## Computed effective hole mass, effective electron mass and band gap of crystals that contain gallium

This table holds the effective hole mass, effective electron mass and band gap that I calculated for 8 crystals that contain gallium. The calculations were done with LAK in VASP. For the structures, I used those obtained earlier by relaxation with r2SCAN. I did not calculate the mean atomic mass. It is taken from the formula of each crystal.

```
crystal          hole mass (mₑ)  electron mass (mₑ)  band gap (eV)  mean atomic mass (u)
Ga5InSb5As (Cm)             0.1               0.032          0.396                    96
AlGaSbAs (Cm)               0.2               0.100          0.535                    73
GaIn2AsP2 (Cm)              0.2               0.101          1.336                    73
GaAlAs2 (Cm)                0.3               0.198          1.815                    62
Ga2InBN4 (P3m1)             0.6               0.225          1.527                    40
GaAlN2 (Cm)                 0.7               0.271          3.914                    31
Al5GaN6 (Amm2)              0.5               0.333          3.892                    24
AlGa3InP5 (R3m)             0.4               0.341          1.920                    51
```

On the whole, a higher mean atomic mass goes with a smaller band gap in this table. GaAlAs2 and Ga2InBN4 are an exception. GaAlAs2 has the higher mean atomic mass (62 u against 40 u). Yet its band gap is larger, at 1.815 eV against 1.527 eV.

I find the largest band gap for GaAlN2 (3.914 eV) and the smallest for Ga5InSb5As (0.396 eV). Averaged over the 3 crystals that contain nitrogen, the band gap is 3.111 eV, against 1.200 eV for the remaining ones.